# Phosphorus-doped crystals that contain germanium: distance to the site's neighbours, maximum gap near the Fermi level and change in volume per atom

For this exercise we computed the distance to the site's neighbours, maximum gap near the Fermi level and change in volume per atom of 14 phosphorus-doped crystals that contain germanium with PBEsol, using VASP, and collected the results in the following table.

| crystal | crystal structure | defect | mean distance to neighbours (Å) | max. gap near the Fermi level (eV) | change in volume (%) |
|---|---|---|---|---|---|
| Si6Ge5Sn | P3m1 | P-doped, cell of 36 atoms | 2.48 | 0.364 | -0.18 |
| Si2GeC | I-42d | P-doped, cell of 32 atoms | 2.33 | 0.214 | -1.19 |
| SiGeN2O | Cm | P-doped, cell of 30 atoms | 2.22 | 1.845 | 2.59 |
| SiGe3 | R3m | P-doped, cell of 28 atoms | 2.37 | 0.252 | -0.97 |
| Si5Ge | C2/m | P-doped, cell of 24 atoms | 2.36 | 0.338 | -1.42 |
| Ca3GeO | Imma | P-doped, cell of 30 atoms | 3.31 | 0.214 | -0.88 |
| Si15Ge | Amm2 | P-doped, cell of 32 atoms | 2.35 | 0.287 | -0.80 |
| Si3Ge2 | Cm | P-doped, cell of 30 atoms | 2.36 | 0.490 | -0.72 |
| Si3Ge | Cmcm | P-doped, cell of 32 atoms | 2.36 | 0.316 | -0.67 |
| Si6GeC5 | R3 | P-doped, cell of 48 atoms | 2.20 | 1.399 | -0.79 |
| Si7Ge | Pmm2 | P-doped, cell of 32 atoms | 2.33 | 0.353 | -1.20 |
| Si2Ge | P-3m1 | P-doped, +1% biaxial strain in the (0001) plane, cell of 24 atoms | 2.37 | 0.213 | -1.44 |
| Ge4SnTe5 | Cm | P-doped, cell of 30 atoms | 2.71 | 0.294 | -2.80 |
| Ti2Pt2SiGe | R3m | P-doped, cell of 24 atoms | 2.53 | 0.905 | -0.11 |

Of all the crystals here, P-doped SiGeN2O has the largest change in volume per atom (2.59 %), while P-doped Ge4SnTe5 has the smallest (-2.80 %). Crystals with a larger change in volume per atom tend to have a larger maximum gap near the Fermi level as well.

Contrary to this tendency, P-doped Ca3GeO has a larger change in volume per atom than P-doped Si5Ge (-0.88 % against -1.42 %), while its maximum gap near the Fermi level is smaller (0.214 eV against 0.338 eV). With changes in volume per atom of -0.80 % and -0.79 %, P-doped Si15Ge and P-doped Si6GeC5 are practically alike in this respect, but their maximum gaps near the Fermi level of 0.287 eV and 1.399 eV are clearly apart.